The table below lists the maximum gap near the Fermi level and maximum atomic spin moment of 9 point defects in crystals that contain aluminium. All values were calculated with r2SCAN in GPAW.

```json
[
  {"crystal": "YAlO3", "crystal structure": "R32", "defect": "Zr-doped, cell of 40 atoms", "max. gap near the Fermi level (eV)": 3.613, "max. spin moment of an atom (μB)": 0.45},
  {"crystal": "AlIn6As6P", "crystal structure": "Cm", "defect": "P interstitial, cell of 29 atoms", "max. gap near the Fermi level (eV)": 0.452, "max. spin moment of an atom (μB)": 0.25},
  {"crystal": "NaAlI4", "crystal structure": "Pnma", "defect": "I vacancy (site 1 of 3), cell of 23 atoms", "max. gap near the Fermi level (eV)": 1.509, "max. spin moment of an atom (μB)": 0.22},
  {"crystal": "Al5AsP4", "crystal structure": "I-4", "defect": "Al-on-As antisite, cell of 40 atoms", "max. gap near the Fermi level (eV)": 0.508, "max. spin moment of an atom (μB)": 0.20},
  {"crystal": "AlN", "crystal structure": "wurtzite", "defect": "4.17% C", "max. gap near the Fermi level (eV)": 3.617, "max. spin moment of an atom (μB)": 0.20},
  {"crystal": "CaTaAlO5", "crystal structure": "C2/c", "defect": "Hg-doped, cell of 32 atoms", "max. gap near the Fermi level (eV)": 3.186, "max. spin moment of an atom (μB)": 0.19},
  {"crystal": "AlGa2As3", "crystal structure": "Cmc2_1", "defect": "Ga vacancy, cell of 35 atoms", "max. gap near the Fermi level (eV)": 1.250, "max. spin moment of an atom (μB)": 0.17},
  {"crystal": "AlAs", "crystal structure": "zinc blende", "defect": "As interstitial, cell of 33 atoms", "max. gap near the Fermi level (eV)": 0.478, "max. spin moment of an atom (μB)": 0.12},
  {"crystal": "AlGaTe2", "crystal structure": "–", "defect": "20% Pb, sheet", "max. gap near the Fermi level (eV)": 0.627, "max. spin moment of an atom (μB)": 0.09}
]
```

- The maximum gap near the Fermi level ranges from 0.452 eV for the P interstitial in AlIn6As6P to 3.617 eV for AlN with 4.17% C.
- Knowing the maximum gap near the Fermi level of a crystal in this set says little about its maximum atomic spin moment.
- If only the 4 crystals that contain arsenic are considered, the mean maximum gap near the Fermi level is 0.672 eV. The remaining crystals give a mean of 2.510 eV.
- Compare Zr-doped YAlO3 and AlN with 4.17% C: the maximum gap near the Fermi level is nearly equal (3.613 eV and 3.617 eV), yet the maximum atomic spin moment differs clearly (0.45 μB and 0.20 μB).